Exercise: comparing density of states near the Fermi level and Fermi velocity across crystals of the Cu3Au type

We start from a table of 14 crystals of the Cu3Au type. The columns give the density of states near the Fermi level and Fermi velocity, which were obtained from LDA calculations run in Elk. Before these calculations, the crystal structures had been relaxed with PBEsol. Note the difference in kind here: the mean atomic mass comes from the formula alone, not from the calculations.

```
crystal  mean atomic mass (u)  DOS within 0.2 eV of the Fermi level (states/eV per atom)  mean Fermi velocity (×10⁵ m/s)
VPd3                    92.55                                                      1.796                            1.68
GaPt3                  163.74                                                      0.618                            3.55
TiZn3                   61.00                                                      0.774                            3.62
AlPt3                  153.06                                                      0.656                            3.87
InPt3                  175.01                                                      0.743                            3.96
MnZn3                   62.77                                                      0.550                            4.38
HfRu3                  120.42                                                      1.138                            4.46
Li3As                   23.94                                                      0.461                            4.75
NiMo3                   86.64                                                      0.803                            5.43
NbZn3                   72.26                                                      0.341                            5.54
TaIr3                  189.40                                                      0.370                            6.12
LiAu3                  149.46                                                      0.312                            7.30
Cu3As                   66.39                                                      0.288                            9.22
CdAu3                  175.83                                                      0.305                           11.74
```

If we sort by density of states near the Fermi level, VPd3 comes out on top with 1.796 states/eV per atom and Cu3As ends up last with 0.288 states/eV per atom. Now compare Fermi velocity with density of states near the Fermi level. On the whole, the crystals with a higher Fermi velocity are the ones whose density of states near the Fermi level is lower. Compare HfRu3 and GaPt3. HfRu3 has the higher Fermi velocity, 4.46 ×10⁵ m/s against 3.55 ×10⁵ m/s. But its density of states near the Fermi level, 1.138 states/eV per atom, is higher than the 0.618 states/eV per atom of GaPt3. NiMo3 and AlPt3 also go against the tendency. The Fermi velocity of NiMo3 is higher (5.43 ×10⁵ m/s versus 3.87 ×10⁵ m/s), and still the density of states near the Fermi level of NiMo3, at 0.803 states/eV per atom, is higher than that of AlPt3, at 0.656 states/eV per atom.